The table below lists maximum shift of a host atom, outward shift of the neighbours, maximum gap near the Fermi level and defect formation energy for 8 point defects in crystals that contain selenium, all calculated at the r2SCAN+D3(BJ) level with the unnamed plane-wave code.

| crystal | crystal structure | defect | max. shift of a host atom (Å) | mean outward shift of neighbours (Å) | max. gap near the Fermi level (eV) | defect formation energy (eV) |
|---|---|---|---|---|---|---|
| Mo2SeS3 | Pm | Mo vacancy (next to 4 S and 2 Se), cell of 35 atoms | 0.148 | 0.007 | 0.55 | 7.0 |
| Bi2SeO5 | Aem2 | Bi vacancy (site 2 of 3), cell of 31 atoms | 0.846 | 0.044 | 1.99 | 6.6 |
| AlGa7Se5S3 | P3m1 | Se vacancy (site 1 of 5), cell of 47 atoms | 0.328 | -0.325 | 0.87 | 3.6 |
| GaInSeS | P-6m2 | S vacancy, cell of 31 atoms | 0.232 | -0.231 | 0.57 | 2.6 |
| Zr2Hf3Se7S3 | P3m1 | Se-on-S antisite (site 3 of 3), cell of 45 atoms | 0.051 | 0.045 | 0.56 | 0.5 |
| ZrHf2Se6 | C2/m | Zr-on-Hf antisite, cell of 27 atoms | 0.020 | 0.019 | 0.70 | -0.1 |
| WMoSe2S2 | P3m1 | S-on-Se antisite (site 3 of 4), cell of 36 atoms | 0.034 | -0.033 | 0.55 | -0.6 |
| Al4TeSeS2 | P3m1 | S-on-Te antisite, cell of 72 atoms | 0.117 | -0.095 | 1.11 | -1.9 |

For maximum shift of a host atom, the range runs from 0.020 Å for the Zr-on-Hf antisite in ZrHf2Se6 up to 0.846 Å for the Bi vacancy in Bi2SeO5. Looking across the table, maximum shift of a host atom and defect formation energy tend to rise together, although the trend is not strict. The trend does not hold for the Se vacancy in AlGa7Se5S3 and the Mo vacancy in Mo2SeS3. Although the Se vacancy in AlGa7Se5S3 has the larger maximum shift of a host atom (0.328 Å against 0.148 Å), its defect formation energy is lower: 3.6 eV against 7.0 eV. Defect energies are given for neutral defects, with atoms exchanged with the pure elements.